The volume per atom and density shown below were not measured but calculated, with PBEsol in VASP, for 15 crystals that contain scandium. The mean atomic mass is listed only for comparison, since it can be found from the formula without any calculation.

| crystal | structure | volume per atom (Å³) | mean atomic mass (u) | density (g/cm³) |
|---|---|---|---|---|
| ScB2 | P6/mmm | 9.8 | 22 | 3.74 |
| ScB2 | fluorite | 12.7 | 22 | 2.90 |
| ScTlH6 | Fm-3m | 14.9 | 32 | 3.56 |
| ScAl2As3 | P-3m1 | 18.7 | 54 | 4.79 |
| NaScSe2 | P4/mmm | 21.2 | 56 | 4.42 |
| Sc2In | P6_3/mmc | 22.4 | 68 | 5.07 |
| NaScSe2 | C2/m | 22.5 | 56 | 4.17 |
| Sc2Au | antifluorite | 23.1 | 96 | 6.87 |
| MgSc2Se4 | spinel | 24.4 | 61 | 4.18 |
| La2ScAs3 | R-3m | 25.4 | 91 | 5.96 |
| CaScBr5 | P4/mmm | 25.6 | 69 | 4.50 |
| ScAgTe2 | R-3m | 25.6 | 102 | 6.62 |
| NaScTe2 | P1 | 26.4 | 81 | 5.08 |
| ScTlBr4 | P4/mmm | 29.4 | 95 | 5.35 |
| ScGaCl6 | R-3 | 29.8 | 41 | 2.28 |

Reading down the column, we find that the density is highest for Sc2Au, at 6.87 g/cm³, and lowest for ScGaCl6, at 2.28 g/cm³. As a rule of thumb for this table, a higher mean atomic mass mostly comes with a higher density, even if not every pair of crystals follows it. An exception can be found in MgSc2Se4 and ScAl2As3. With 61 u, MgSc2Se4 has a higher mean atomic mass than ScAl2As3 with 54 u, yet its density (4.18 g/cm³) is lower than the density of ScAl2As3 (4.79 g/cm³). Comparing MgSc2Se4 and ScAl2As3, we find that MgSc2Se4 has the heavier atoms but still the lower density. Density is the mean atomic mass divided by the volume per atom, and the volume per atom of MgSc2Se4 is 24.4 Å³, compared with 18.7 Å³ for ScAl2As3. That difference in volume explains the result.